# Elemental crystals: Fermi velocity, product of resistivity and mean free path and Drude plasma energy

Below you will find 11 elemental crystals, each with its Fermi velocity, product of resistivity and mean free path and Drude plasma energy. These numbers were calculated, not measured: the method is LDA (VWN), and the program is FLEUR. Keep in mind that the structures were first relaxed with PBEsol, and only then were the values calculated with another method.

| crystal | structure | mean Fermi velocity (×10⁵ m/s) | resistivity × mean free path (×10⁻¹⁶ Ω m²) | Drude plasma energy (eV) |
|---|---|---|---|---|
| Rh | fcc | 6.3 | 3.235 | 10.223 |
| Tc | fcc | 6.9 | 3.413 | 10.685 |
| Ir | fcc | 8.0 | 3.659 | 10.767 |
| La | fcc | 4.6 | 6.969 | 6.037 |
| Ag | hcp | 12.9 | 8.211 | 9.109 |
| Ag | fcc | 14.2 | 8.365 | 9.202 |
| Li | fcc | 7.8 | 9.453 | 6.559 |
| Y | fcc | 3.8 | 10.226 | 4.438 |
| Cd | hcp | 13.2 | 11.813 | 8.027 |
| Hf | hcp | 3.8 | 13.644 | 4.233 |
| Na | bcc | 10.7 | 14.004 | 6.040 |

Of all the crystals in the table, Na has the largest product of resistivity and mean free path, 14.004 ×10⁻¹⁶ Ω m², and Rh has the smallest, 3.235 ×10⁻¹⁶ Ω m². Crystals with a larger product of resistivity and mean free path mostly have a lower Drude plasma energy. Here is one case that does not fit: the product of resistivity and mean free path is 11.813 ×10⁻¹⁶ Ω m² for Cd and 6.969 ×10⁻¹⁶ Ω m² for La, while the Drude plasma energy is 8.027 eV for Cd and 6.037 eV for La, so Cd has the higher Drude plasma energy of the two.